**A worked example: volume per atom and band gap in crystals that contain cadmium**

Each row of the table is one of 13 crystals that contain cadmium, and the columns give the volume per atom and band gap. These values were obtained by calculation with N12 in VASP. These calculations do not settle whether all of the crystals can be made. Some of them have so far only been studied on paper.

| crystal | structure | volume per atom (Å³) | band gap (eV) |
|---|---|---|---|
| Ga4CdSb4Se | R3m | 28.6 | 0.00 |
| CdSnPbS3 | P3m1 | 23.2 | 0.61 |
| AlCd2AgSe4 | I-42m | 26.3 | 0.89 |
| CdGeAs2 | I-42d | 25.0 | 0.00 |
| CdCu2PbTe4 | I-42m | 30.7 | 0.00 |
| AlCd2AuSe4 | I-42m | 26.1 | 0.31 |
| TiCdCu2Te4 | I-42m | 28.5 | 0.34 |
| Mg2ZnCdO4 | R-3m | 10.1 | 2.05 |
| HgCdSe2 | Cm | 29.1 | 0.00 |
| CdCu2SnTe4 | I-42m | 29.9 | 0.00 |
| CdSe | zinc blende | 28.5 | 0.58 |
| Cd2SeS | I-42d | 26.5 | 0.93 |
| LiAlCd2Se4 | I-42m | 25.6 | 1.72 |

Averaged over the 3 crystals that contain copper, the band gap is 0.11 eV, compared with 0.71 eV for the remaining crystals. As a rough rule, crystals with a larger band gap tend to have a smaller volume per atom. The trend breaks for CdSe and CdGeAs2: CdSe has a larger band gap (0.58 eV, against 0.00 eV for CdGeAs2), but the volume per atom of CdSe is larger, at 28.5 Å³ against 25.0 Å³.